The table lists elastic constant C33, transverse speed of sound and elastic constant C13 for 13 crystals that contain silicon. All values are calculated with PET-OMat-S in UPET 0.3.1.

| crystal | structure | C33 (GPa) | transverse speed of sound (km/s) | C13 (GPa) |
|---|---|---|---|---|
| SiC | R-3m | 691.91 | 8.004 | -81 |
| Si5PbC6 | P31m | 466.97 | 5.524 | 45 |
| TiSiC2 | R3m | 347.70 | 4.438 | 93 |
| VMoSi2C4 | P3m1 | 397.57 | 4.252 | 135 |
| Ti3Si3N8 | R3 | 301.87 | 3.959 | 166 |
| Ta5SiB2 | I4/mcm | 444.84 | 3.522 | 144 |
| CoRuSi2 | P4/mmm | 374.18 | 3.472 | 147 |
| CoPdRuSi6 | P3m1 | 199.95 | 2.730 | 122 |
| GdNiSi | P4/nmm | 121.81 | 2.467 | 72 |
| Ni2Pd2SiGe | P4mm | 295.87 | 2.460 | 128 |
| Ir2RuSi6 | I4/mmm | 232.52 | 2.440 | 155 |
| ZnSiSb2 | R3m | 74.79 | 1.894 | 25 |
| Pd3Ru2Si10 | I4/mmm | 146.47 | 1.439 | 136 |

- Mostly, a crystal with a higher transverse speed of sound also has a higher elastic constant C33.
- For TiSiC2 the transverse speed of sound is higher than for Ta5SiB2 (4.438 km/s, 3.522 km/s), but the elastic constant C33 is lower (347.70 GPa, 444.84 GPa).
- Crystals that contain carbon (4 of them) average 5.554 km/s in transverse speed of sound, against 2.709 km/s for the others.